Below you will find 15 films that contain selenium. Their band gap and ionisation energy were calculated with PBEsol, and VASP was the program used.

| crystal | crystal structure | film | band gap (eV) | ionisation energy (eV) |
|---|---|---|---|---|
| La2SeO2(11-20) | P-3m1 | 8.1 Å | 2.165 | 4.157 |
| Pb3SeS2(110) | I4/mmm | 11.9 Å | 0.994 | 4.395 |
| Sr5TeSe4(100) | I4/m | 5.0 Å | 2.439 | 4.532 |
| Al6SeC3S2(10-10) | P31m | 15.5 Å | 1.456 | 4.726 |
| Zn4CdTeSe4(010) | Imm2 | 6.2 Å | 1.108 | 4.976 |
| Ga4TeSe5(010) | – | 12 Å, Te at the surface | 1.094 | 5.156 |
| GaCuSe2(110) | I-42d | 9.8 Å | 1.059 | 5.178 |
| Cd4HgTe4Se(100) | Imm2 | 6.8 Å | 1.306 | 5.253 |
| HgSe(110) | – | 9 Å, Se at the surface | 0.535 | 5.288 |
| In2SeS(100) | Pmn2_1 | 8.1 Å | 0.904 | 5.438 |
| CdSe(10-10) | – | 15 Å, Se at the surface | 1.003 | 5.677 |
| ZnHgSeS(11-20) | R3m | 4.1 Å | 1.732 | 5.717 |
| Cd2TeSe(11-20) | P3m1 | 4.5 Å | 2.197 | 5.718 |
| Zn3Hg2SeS4(11-20) | R3m | 5.9 Å | 1.822 | 5.961 |
| MgCdSe2(11-20) | P3m1 | 4.3 Å | 2.540 | 6.134 |

A first guess might be that ionisation energy and band gap go together, but in this table they show no clear relation.